**Results table: elastic constant C11, elastic constant C33 and bulk modulus of crystals that contain phosphorus**

Calculated with PBEsol in VASP, the elastic constant C11, elastic constant C33 and bulk modulus of 16 crystals that contain phosphorus are collected in the table below.

| crystal | structure | C11 (GPa) | C33 (GPa) | bulk modulus (GPa) |
|---|---|---|---|---|
| NaHgP | P6_3mc | 96.0 | 37.78 | 33.1 |
| MgPbP2 | I-42d | 70.1 | 72.97 | 53.2 |
| SrCd2P2 | P-3m1 | 122.1 | 96.73 | 60.9 |
| AlInBiP | P3m1 | 87.3 | 109.00 | 52.3 |
| AlInSbP | R3m | 104.8 | 112.72 | 58.9 |
| AlIn2SbP2 | P3m1 | 97.7 | 115.90 | 59.1 |
| In4AsP3 | R3m | 111.7 | 119.04 | 63.7 |
| Al5AsP4 | I-4 | 133.8 | 123.77 | 83.8 |
| Ga4InP5 | I-4 | 134.5 | 125.14 | 80.4 |
| BaMgAg2P2O8 | P-3m1 | 171.2 | 136.10 | 99.6 |
| AlGaIn3P5 | R3m | 128.0 | 141.81 | 72.7 |
| CaRu2P2 | I4/mmm | 312.5 | 144.52 | 125.7 |
| AlGa3P3N | R3m | 177.4 | 208.23 | 100.0 |
| Ga2PN | R3m | 185.7 | 249.92 | 111.4 |
| GaB2PN2 | I-4m2 | 450.2 | 414.97 | 214.4 |
| MgP2O6 | P4_2/mnm | 302.7 | 635.64 | 242.3 |

The highest elastic constant C11 in the table belongs to GaB2PN2 (450.2 GPa), the lowest to MgPbP2 (70.1 GPa). Crystals with a higher bulk modulus mostly have a higher elastic constant C11 as well, though not in every case. Compare MgPbP2 with NaHgP. The bulk modulus of MgPbP2 is higher (53.2 GPa against 33.1 GPa), yet its elastic constant C11 (70.1 GPa) is lower than that of NaHgP (96.0 GPa). Of the crystals in the table, 3 contain nitrogen. Their mean elastic constant C11 is 271.1 GPa, compared with 144.0 GPa for the remainder.